### The density of states near the Fermi level, mean nearest-neighbour distance and work function of single layers

Listed below are 16 single layers together with their density of states near the Fermi level, mean nearest-neighbour distance and work function, as calculated in VASP at the PBE level.

\begin{tabular}{lrrr}
\hline
crystal & DOS within 0.2 eV of the Fermi level (states/eV per atom) & mean nearest-neighbour distance (Å) & work function (eV) \\
\hline
Cr2SeS2 & 0.67 & 2.309 & 5.1 \\
Nb3Se4 & 0.67 & 2.632 & 5.2 \\
HfNbMoS6 & 0.61 & 2.465 & 5.5 \\
HfBiCl & 0.59 & 2.794 & 3.9 \\
Au2Te2S & 0.59 & 2.724 & 4.7 \\
NbGaS4 & 0.57 & 2.473 & 6.0 \\
TaWSe4 & 0.54 & 2.584 & 5.4 \\
ZrHfNbSe6 & 0.50 & 2.647 & 5.1 \\
ZrReSe4 & 0.37 & 2.568 & 5.3 \\
LaCBr & 0.34 & 2.296 & 4.7 \\
WSnS4 & 0.33 & 2.454 & 5.9 \\
TaBiSe4 & 0.30 & 2.639 & 5.5 \\
Ta2NiSe5 & 0.20 & 2.481 & 5.0 \\
TaAlSe2S2 & 0.18 & 2.469 & 5.6 \\
WMoTe4 & 0.17 & 2.737 & 4.5 \\
Nb2PdSe2S4 & 0.17 & 2.448 & 5.6 \\
\hline
\end{tabular}

The mean density of states near the Fermi level is 0.57 states/eV per atom among the 3 crystals that contain hafnium and 0.39 states/eV per atom among those that do not. In this table there is no clear relation between the density of states near the Fermi level and the work function.